### Crystals that contain hafnium: elastic constant C11, shear modulus and mean nearest-neighbour distance

I calculated the elastic constant C11, shear modulus and mean nearest-neighbour distance for 19 crystals that contain hafnium with r2SCAN, using GPAW, and list the results below. I did not calculate the mean atomic mass. It follows from the chemical formula.

| crystal | structure | C11 (GPa) | shear modulus (GPa) | mean atomic mass (u) | mean nearest-neighbour distance (Å) |
|---|---|---|---|---|---|
| HfB2 | P6/mmm | 621.7 | 252.8 | 66.70 | 2.05 |
| HfAl2 | cubic Laves | 282.0 | 105.7 | 77.48 | 2.78 |
| HfZn3Ga3 | R-3m | 193.0 | 52.0 | 83.40 | 2.76 |
| HfNiSi | half-Heusler | 297.7 | 97.7 | 88.42 | 2.49 |
| HfB | rock salt | 406.7 | 93.1 | 94.65 | 2.42 |
| HfC | rock salt | 535.0 | 198.2 | 95.25 | 2.32 |
| Hf3TaC4 | Pm-3m | 571.6 | 210.7 | 95.56 | 2.30 |
| HfTaC2 | P4/mmm | 572.3 | 217.7 | 95.87 | 2.27 |
| HfAl | P4/mmm | 201.4 | 70.1 | 102.74 | 2.97 |
| HfZn2 | cubic Laves | 210.5 | 68.6 | 103.08 | 2.73 |
| HfNiGe | half-Heusler | 277.5 | 93.2 | 103.27 | 2.52 |
| HfTaSi2 | P4/mmm | 228.5 | 66.7 | 103.90 | 2.61 |
| HfZn | CsCl type | 159.6 | 53.6 | 121.94 | 2.84 |
| HfTaGe2 | P4/mmm | 228.7 | 68.8 | 126.17 | 2.65 |
| HfPtSi | half-Heusler | 244.6 | 72.5 | 133.89 | 2.63 |
| HfCd2 | cubic Laves | 169.0 | 51.7 | 134.44 | 2.96 |
| HfPdSn | half-Heusler | 205.1 | 64.5 | 134.54 | 2.74 |
| HfRu | CsCl type | 406.6 | 107.7 | 139.78 | 2.80 |
| HfIr | P4/mmm | 311.9 | 70.7 | 185.36 | 2.84 |

On the whole, the shear modulus rises with the elastic constant C11, though not for every pair. HfB goes against this. Its elastic constant C11 is higher than that of HfAl2 (406.7 GPa against 282.0 GPa), yet its shear modulus is lower (93.1 GPa against 105.7 GPa).

HfB2 has the highest shear modulus in the table, at 252.8 GPa, and HfCd2 the lowest, at 51.7 GPa. Among the 3 entries that contain carbon, the shear modulus averages 208.9 GPa. The remaining crystals average 86.8 GPa. Replacing one element by the next in its group does not shift the shear modulus consistently (HfTaC2 217.7 GPa, HfTaSi2 66.7 GPa, HfTaGe2 68.8 GPa).